Below are the mean nearest-neighbour distance and formation energy of 9 crystals of space group I4_1/a. None of these numbers are measured. They come from MACE-MPA-0 calculations done in MACE. Keep in mind that the average atomic mass is simply worked out from the formula and involves no calculation of the crystal.

| crystal | mean nearest-neighbour distance (Å) | mean atomic mass (u) | formation energy (eV/atom) |
|---|---|---|---|
| In4Au | 2.9068 | 131.2 | -0.1166 |
| CaWS4 | 2.3413 | 58.7 | -0.9049 |
| SrAu2O4 | 2.1233 | 77.9 | -1.2147 |
| HfSnO4 | 2.0279 | 60.2 | -2.6842 |
| RbIO4 | 2.0070 | 46.1 | -0.9263 |
| LuSbO4 | 1.9856 | 60.1 | -2.5460 |
| ZnCu2O4 | 1.9057 | 36.6 | -0.8275 |
| BiAsO4 | 1.8522 | 58.0 | -1.4733 |
| ZrV2H4 | 1.8351 | 28.2 | -0.4172 |

On the whole, the mean nearest-neighbour distance rises along with the mean atomic mass: where the mean atomic mass is higher, the mean nearest-neighbour distance is usually larger too. HfSnO4 and CaWS4 are a case where the trend breaks. Although HfSnO4 has the higher mean atomic mass, at 60.2 u versus 58.7 u, its mean nearest-neighbour distance is smaller, at 2.0279 Å versus 2.3413 Å.

CaWS4 and BiAsO4 have nearly the same mean atomic mass (58.7 u and 58.0 u), but their mean nearest-neighbour distances differ clearly, at 2.3413 Å and 1.8522 Å. Looking at the mean nearest-neighbour distance, the range runs from 1.8351 Å for ZrV2H4 up to 2.9068 Å for In4Au.